## Films with (001) faces with their computed ionisation energy, band gap and mean nearest-neighbour distance

Listed are 9 films with (001) faces together with their ionisation energy, band gap and mean nearest-neighbour distance. The numbers come from calculations with r2SCAN, run in the unnamed code.

```
crystal           crystal structure                     film  ionisation energy (eV)  band gap (eV)  mean nearest-neighbour distance (Å)
MgTe(001)                 rock salt                   11.9 Å                    5.28            1.3                                2.874
HfTe2(001)                    Fd-3m                   11.3 Å                    5.31            0.3                                2.817
Sr3SiO(001)                    Pnma                   14.1 Å                    1.80            0.3                                2.645
Sr10N5Cl2F3(001)                  –  13 Å, Cl at the surface                    3.28            1.5                                2.572
GaCl2(001)                     Pnna                   14.2 Å                    7.40            4.3                                2.314
Bi2SO2(001)                    Pnnm                    7.6 Å                    5.09            2.0                                2.269
MgTaNbO6(001)               P-42_1m                    9.2 Å                    7.90            2.2                                1.876
CuWO4(001)                     P2/c                    7.5 Å                    7.98            0.8                                1.813
SiGeO4(001)                  P2_1/c                    9.4 Å                    7.45            3.5                                1.720
```

The mean nearest-neighbour distance mostly runs against the ionisation energy. Crystals whose ionisation energy is higher generally show a smaller mean nearest-neighbour distance. There are exceptions, MgTe(001) among them. Its ionisation energy (5.28 eV) is higher than that of Sr3SiO(001) (1.80 eV), while its mean nearest-neighbour distance (2.874 Å) is larger than that of Sr3SiO(001) (2.645 Å).